### Calculated volume per atom and density in elemental crystals

Here 18 elemental crystals are listed with volume per atom and density. These values were calculated in VASP with PBE+D4.

```
crystal	volume per atom (Å³)	density (g/cm³)
Cu (Cmcm)	12.04	8.76
Si (Im-3m)	24.82	1.88
Ag (hcp)	17.07	10.49
Au (Pm-3m)	20.02	16.34
W (bcc)	15.83	19.28
P (Imma)	14.86	3.46
In (I4/mmm)	26.02	7.33
Ru (hcp)	13.52	12.41
Si (Cccm)	20.32	2.29
Sb (bcc)	26.25	7.70
Pd (hcp)	14.96	11.81
Ge (Pm-3m)	19.04	6.33
Al (Immm)	15.83	2.83
Bi (R-3m)	34.40	10.09
Cd (bcc)	22.00	8.48
Pb (diamond)	42.06	8.18
S (hcp)	16.21	3.28
P (Cmce)	17.77	2.89
```

The density ranges from 1.88 g/cm³ for Si (Im-3m) to 19.28 g/cm³ for W. Sorting the table by the volume per atom does not bring the densities into any clear order. Density equals mean atomic mass over volume per atom. The conversion factor is 1.6605 when mass is in u and volume in Å³. The result is then in g/cm³. Compare Au and Si (Cccm). Their volume per atom is almost equal: 20.02 Å³ and 20.32 Å³. Their density is not: 16.34 g/cm³ and 2.29 g/cm³.